# Crystals that contain selenium: band gaps

The band gaps were calculated for 12 crystals that contain selenium. The method is SCAN. The program is GPAW 26.7.0. Relaxation of the structures was done earlier, with PBE. The mean atomic mass comes from the formula, not from the calculations.

| crystal | mean atomic mass (u) | band gap (eV) |
|---|---|---|
| Sn2Pb2TeSeS2 (Pmm2) | 115 | 0.000 |
| NaLiSe2 (P3m1) | 47 | 0.666 |
| Mg3CdSe2S2 (P3m1) | 51 | 2.536 |
| BeSe (wurtzite) | 44 | 3.739 |
| Cd3SeC (Pmmm) | 86 | 0.000 |
| MgZn3Se2S2 (P3m1) | 55 | 2.094 |
| MgZn2CdSe4 (P-42m) | 73 | 1.690 |
| Mg2SeS (P-4m2) | 40 | 3.359 |
| HfSe2 (P4_2/nmc) | 112 | 0.410 |
| WSe3 (P4/nmm) | 105 | 0.000 |
| Pb2SeS (R3m) | 131 | 0.809 |
| MgZnSe2 (P6_3mc) | 62 | 2.045 |

Split the table into the 5 crystals that contain magnesium and the rest. The mean band gap is 2.345 eV for the first group and 0.803 eV for the second. Crystals with a higher mean atomic mass mostly have a smaller band gap. One exception is Pb2SeS. It has a higher mean atomic mass than Cd3SeC (131 u against 86 u), but a larger band gap (0.809 eV against 0.000 eV). A further exception is MgZnSe2 compared with NaLiSe2. The mean atomic mass of MgZnSe2 is higher, 62 u compared with 47 u. Yet its band gap, 2.045 eV, is larger than the 0.666 eV of NaLiSe2.

Whether all of these crystals can be made is not settled by these calculations. Some are only on paper.